Films that contain tellurium: mean nearest-neighbour distance, ionisation energy and band gap

The table lists mean nearest-neighbour distance, ionisation energy and band gap for 18 films that contain tellurium, calculated with PBEsol in the unnamed plane-wave code.

| crystal | crystal structure | film | mean nearest-neighbour distance (Å) | ionisation energy (eV) | band gap (eV) |
|---|---|---|---|---|---|
| Pb4TeSe2S(110) | P4mm | 6.1 Å | 2.789 | 4.375 | 1.0 |
| Cd5Te3Se2(100) | I-4m2 | 9.0 Å | 2.669 | 5.362 | 1.2 |
| MgZn2Hg2Te5(100) | I-4m2 | 4.5 Å | 2.640 | 5.122 | 1.5 |
| GeSnTeSe(11-20) | R3m | 6.3 Å | 2.637 | 4.558 | 0.3 |
| Pb5Te4Se(110) | I4/mmm | 6.4 Å | 2.966 | 4.426 | 0.9 |
| GeTe2O6(010) | P2_1/c | 10.3 Å | 1.892 | 6.846 | 2.6 |
| Hg5Te2Se2S(11-20) | R3m | 4.4 Å | 2.597 | 5.206 | 1.2 |
| SrCaTe2(110) | P4/mmm | 9.7 Å | 3.172 | 4.531 | 1.7 |
| In4Te3O3(010) | Cm | 4.2 Å | 2.305 | 5.654 | 1.5 |
| Zn2Cd2TeS3(11-20) | P3m1 | 8.1 Å | 2.379 | 5.442 | 1.5 |
| Ge3SnTe2Se2(010) | Cm | 4.1 Å | 2.635 | 4.713 | 0.8 |
| Pt2TeSe2S(010) | Cm | 3.8 Å | 2.323 | 4.827 | 0.6 |
| Sr5TeSe4(001) | I4/m | 6.3 Å | 3.063 | 4.631 | 2.3 |
| Mg2TeS(11-20) | P3m1 | 8.6 Å | 2.520 | 5.815 | 2.5 |
| Lu2Tl5Bi3Te10(11-20) | – | 11 Å, Lu at the surface | 3.045 | 4.478 | 0.4 |
| Zn2CdHg2Te5(010) | Imm2 | 8.9 Å | 2.679 | 5.000 | 0.9 |
| GaHgSbTe(11-20) | R3m | 4.4 Å | 2.635 | 5.020 | 1.2 |
| ZnSnTeSe(11-20) | R3m | 4.1 Å | 2.549 | 5.021 | 1.5 |

Among these crystals, GeTe2O6(010) has the highest ionisation energy, 6.846 eV, and Pb4TeSe2S(110) has the lowest, 4.375 eV. In most pairs of crystals, the one with the larger mean nearest-neighbour distance has the lower ionisation energy. The comparison of Cd5Te3Se2(100) with Pt2TeSe2S(010) runs against the tendency: the mean nearest-neighbour distance of Cd5Te3Se2(100) is larger (2.669 Å against 2.323 Å), whereas its ionisation energy is higher (5.362 eV against 4.827 eV). Likewise, SrCaTe2(110) has the larger mean nearest-neighbour distance when set against Pb4TeSe2S(110), at 3.172 Å versus 2.789 Å, while its ionisation energy, at 4.531 eV, is higher than the 4.375 eV of Pb4TeSe2S(110).